Below are 16 crystals of three elements. Their formation energy and density of states near the Fermi level come from calculations with PBEsol, run in VASP 6.6.1.

```
crystal    structure  formation energy (eV/atom)  DOS within 0.2 eV of the Fermi level (states/eV per atom)
MnCo2Ni2        R-3m                       0.034                                                      1.645
Ca3La3Sn2       Pmmm                      −0.441                                                      0.995
TiCo2Ni       P4/mmm                      −0.360                                                      0.952
Zr3In2Ag3       Pmm2                      −0.078                                                      0.814
HfCoW           Fmmm                      −0.180                                                      0.789
V2AgSb3        P-4m2                       0.034                                                      0.566
Ni4CuSn5        P4/m                       0.015                                                      0.552
V6BC3           Amm2                      −0.556                                                      0.500
BaWSb2        I4/mmm                      −0.251                                                      0.476
LiMgPt4          P-6                      −0.507                                                      0.471
Ti4NbN5         Immm                      −1.810                                                      0.433
Co2PtGe6        Immm                      −0.260                                                      0.325
HfTi3C4         Pmmm                      −0.104                                                      0.269
TiAlN2          Pmmn                      −1.589                                                      0.261
NbAgSi2       P4/nmm                      −0.327                                                      0.221
Ag2PtH4       I4/mmm                       0.088                                                      0.049
```

The formation energy is highest for Ag2PtH4 (0.088 eV/atom) and lowest for Ti4NbN5 (−1.810 eV/atom). The density of states near the Fermi level and the formation energy show no clear relation in this table. The 4 crystals that contain titanium have a mean formation energy of −0.966 eV/atom. For the rest, the mean is −0.202 eV/atom.